**Crystals of three elements: calculated maximum atomic spin moment and Fermi velocity**

We report the maximum atomic spin moment and Fermi velocity of 8 crystals of three elements. Each value was calculated with WC, as implemented in FLEUR. All structures used here were relaxed beforehand with PBEsol.

| crystal | structure | max. spin moment of an atom (μB) | mean Fermi velocity (×10⁵ m/s) |
|---|---|---|---|
| Co2NiPt | P4mm | 1.88 | 2.29 |
| NiRh2Sn | Heusler | 0.59 | 1.86 |
| CoNi2Pd | R3m | 1.82 | 2.87 |
| HfCrC2 | P4/mmm | 1.62 | 3.16 |
| ZrCo2Sn | Heusler | 1.06 | 3.76 |
| LaVZn2 | P4/mmm | 1.60 | 2.42 |
| MnCoSn2 | Heusler | 2.47 | 2.17 |
| MnCo2Si | Heusler | 2.86 | 5.13 |

Of the crystals in the table, MnCo2Si has the highest Fermi velocity (5.13 ×10⁵ m/s) and NiRh2Sn the lowest Fermi velocity (1.86 ×10⁵ m/s). The Fermi velocity and the maximum atomic spin moment show no clear relation in this set.